The band gaps of 10 crystals that contain oxygen appear in the table that follows. They come from calculations with LDA, carried out in SIESTA 5.4.2. The crystal structures had been relaxed beforehand with r2SCAN. We should add that the mean atomic mass comes from the formula of each crystal rather than from the calculations.

| crystal | mean atomic mass (u) | band gap (eV) |
|---|---|---|
| Sr2HfPbO6 (Fm-3m) | 65.7 | 2.39 |
| ZrTiPb2O6 (P4mm) | 64.9 | 1.69 |
| Ba3HfSn2O9 (P4/mmm) | 64.8 | 1.22 |
| Ba3HfNb2O9 (P4/mmm) | 61.4 | 0.00 |
| LiAg3O2 (Pn-3m) | 60.4 | 0.00 |
| Hf3TiO8 (P-43m) | 59.3 | 3.39 |
| BaSrTi2O6 (P4/mmm) | 41.7 | 1.71 |
| TiNbSbO6 (P-1) | 39.8 | 2.23 |
| HfTi3O8 (I4/mmm) | 37.5 | 1.22 |
| Al3WMo2O12 (C2/m) | 36.0 | 0.00 |

The band gap hardly distinguishes ZrTiPb2O6 (1.69 eV) from BaSrTi2O6 (1.71 eV), yet their mean atomic masses differ markedly, at 64.9 u and 41.7 u. Setting the band gap against the mean atomic mass, we find no consistent pattern in these crystals. The 5 crystals that contain titanium have a mean band gap of 2.05 eV, while the others average 0.72 eV.